Below are work function, mean nearest-neighbour distance, surface energy and density of states near the Fermi level for 13 films with (110) faces. All numbers come from PBEsol calculations run in VASP 6.6.1.

| crystal | crystal structure | film | work function (eV) | mean nearest-neighbour distance (Å) | surface energy (J/m²) | DOS within 0.2 eV of the Fermi level (states/eV per atom) |
|---|---|---|---|---|---|---|
| Rh(110) | fcc | 4.0 Å | 4.52 | 2.51 | 2.81 | 2.116 |
| LaZn2(110) | Imma | 7.9 Å | 3.15 | 2.71 | 1.20 | 0.767 |
| CuTe(110) | rock salt | 5.7 Å | 4.72 | 2.63 | 0.71 | 0.747 |
| ZnCuPt2(110) | Heusler | 4.2 Å | 5.21 | 2.60 | 1.75 | 0.601 |
| WAs(110) | I4_1md | 4.7 Å | 4.76 | 2.55 | 1.25 | 0.594 |
| LiMg(110) | CsCl type | 14.5 Å | 3.70 | 2.94 | 0.74 | 0.507 |
| LuTiN2(110) | P4/mmm | 4.5 Å | 2.23 | 2.09 | 1.26 | 0.504 |
| Al(110) | fcc | 11.4 Å | 4.18 | 2.80 | 1.14 | 0.463 |
| TiAlCo2(110) | P4/mmm | 8.3 Å | 4.56 | 2.42 | 2.01 | 0.459 |
| Mg2ZnPd(110) | P4/mmm | 9.1 Å | 4.01 | 2.71 | 1.07 | 0.398 |
| LiGaPd2(110) | Heusler | 10.5 Å | 4.27 | 2.54 | 1.24 | 0.349 |
| Au(110) | bcc | 4.6 Å | 5.46 | 2.80 | 1.06 | 0.316 |
| ZnCu(110) | CsCl type | 8.2 Å | 4.76 | 2.52 | 1.34 | 0.296 |

In general, the surface energy falls as the mean nearest-neighbour distance rises, with a few departures. Compare Al(110) with CuTe(110). The mean nearest-neighbour distance of Al(110) is 2.80 Å, that of CuTe(110) 2.63 Å, and yet the surface energy of Al(110) (1.14 J/m²) is higher than that of CuTe(110) (0.71 J/m²).

With mean nearest-neighbour distances of 2.51 Å and 2.52 Å, Rh(110) and ZnCu(110) are close, but their surface energies of 2.81 J/m² and 1.34 J/m² are not. Of all entries, Rh(110) has the highest surface energy (2.81 J/m²) and CuTe(110) the lowest (0.71 J/m²).